Minimum direct gap, ionisation energy and electron affinity across films with (0001) faces

For 9 films with (0001) faces, we calculated the minimum direct gap, ionisation energy and electron affinity with r2SCAN in VASP, and the results are gathered in the table below. Before these calculations, the structures were relaxed with a different method, PBEsol.

```json
[
  {"crystal": "Sc2O3(0001)", "crystal structure": "R-3c", "film": "9.4 Å", "minimum direct gap (eV)": 4.712, "ionisation energy (eV)": 8.5, "electron affinity (eV)": 3.809},
  {"crystal": "Bi2O3(0001)", "crystal structure": "R-3c", "film": "9.2 Å", "minimum direct gap (eV)": 2.366, "ionisation energy (eV)": 4.1, "electron affinity (eV)": 1.740},
  {"crystal": "CaMg2Sb2(0001)", "crystal structure": "–", "film": "8 Å, Mg at the surface", "minimum direct gap (eV)": 2.212, "ionisation energy (eV)": 4.1, "electron affinity (eV)": 2.274},
  {"crystal": "B6As(0001)", "crystal structure": "R-3m", "film": "7.9 Å", "minimum direct gap (eV)": 1.487, "ionisation energy (eV)": 5.7, "electron affinity (eV)": 4.210},
  {"crystal": "CaMg2Bi2(0001)", "crystal structure": "P-3m1", "film": "7.6 Å", "minimum direct gap (eV)": 1.251, "ionisation energy (eV)": 4.0, "electron affinity (eV)": 2.762},
  {"crystal": "Ge(0001)", "crystal structure": "P6_3/mmc", "film": "6.6 Å, H-capped", "minimum direct gap (eV)": 1.021, "ionisation energy (eV)": 4.8, "electron affinity (eV)": 3.747},
  {"crystal": "Na3P(0001)", "crystal structure": "P6_3/mmc", "film": "13.2 Å", "minimum direct gap (eV)": 0.915, "ionisation energy (eV)": 2.7, "electron affinity (eV)": 1.766},
  {"crystal": "Rh2O3(0001)", "crystal structure": "R-3c", "film": "6.9 Å", "minimum direct gap (eV)": 0.618, "ionisation energy (eV)": 5.0, "electron affinity (eV)": 4.474},
  {"crystal": "GeSn(0001)", "crystal structure": "R-3m", "film": "14.1 Å, H-capped", "minimum direct gap (eV)": 0.236, "ionisation energy (eV)": 4.6, "electron affinity (eV)": 4.365}
]
```

Crystals with a higher ionisation energy mostly have a larger electron affinity as well, although this is a tendency rather than a strict rule. An exception appears with Sc2O3(0001) and Rh2O3(0001). The electron affinity of Sc2O3(0001) is smaller (3.809 eV, against 4.474 eV for Rh2O3(0001)), even though Sc2O3(0001) has the higher ionisation energy (8.5 eV, against 5.0 eV).